# Elastic constant C12 and density in crystals of three elements, calculated values

For 9 crystals of three elements, the table gives the elastic constant C12 and density as calculated with PET-OMat-S using UPET.

| crystal | C12 (GPa) | density (g/cm³) |
|---|---|---|
| Ti2NiRu (P4/mmm) | 127 | 7.51 |
| AlCu2W (P4/mmm) | 114 | 10.48 |
| CoAg2Pb (Heusler) | 83 | 10.48 |
| Y2CN (R-3m) | 94 | 5.42 |
| TiTaAl2 (P4/mmm) | 42 | 7.11 |
| Sc7GaN8 (R-3m) | 114 | 4.55 |
| CuAgPt2 (Heusler) | 171 | 15.26 |
| CoNi3Pt4 (P4mm) | 174 | 15.74 |
| ZnBeS2 (P-4m2) | 30 | 3.34 |

CoNi3Pt4 has the highest elastic constant C12 in the table (174 GPa). The lowest belongs to ZnBeS2 (30 GPa). As a rule, the density is higher where the elastic constant C12 is higher, with some exceptions. Sc7GaN8 runs against this: its elastic constant C12 is higher than that of CoAg2Pb (114 GPa against 83 GPa), yet its density is lower (4.55 g/cm³ against 10.48 g/cm³).